Crystals that contain hydrogen compared by band gaps

For 11 crystals that contain hydrogen, the table gives band gaps. Everything in it was computed with DD-RSH-CAM in VASP. The crystal structures were relaxed beforehand with a different method, r2SCAN+D3(BJ). Mean atomic mass is just worked out from the formula, so it isn't a computed result like the other columns.

\begin{tabular}{lrr}
\hline
crystal & band gap (eV) & mean atomic mass (u) \\
\hline
ZnH6C2 (P2\_1/c) & 7.132 & 11 \\
CdH6C2 (P2\_1/c) & 6.237 & 16 \\
HgH4C3NCl2 (P-1) & 5.774 & 30 \\
HgH4C3NF2 (P-1) & 5.718 & 27 \\
HgH4C3Br2N (P-1) & 5.453 & 38 \\
HgH4C3I2N (P-1) & 4.504 & 46 \\
H4C8N (P-1) & 3.040 & 9 \\
PH2C8OF3 (P-1) & 3.033 & 13 \\
PH2SeC8F3 (P-1) & 2.908 & 18 \\
H2C5S2BrN2 (P2\_1/c) & 2.823 & 20 \\
PTeH2C8F3 (P-1) & 2.433 & 21 \\
\hline
\end{tabular}

As far as this table goes, the mean atomic mass doesn't follow the band gap in any consistent way. Of all the crystals listed, ZnH6C2 has the largest band gap and PTeH2C8F3 the smallest band gap: 7.132 eV and 2.433 eV, respectively.

These results don't settle whether all of the crystals can be made. Some are known only from calculations.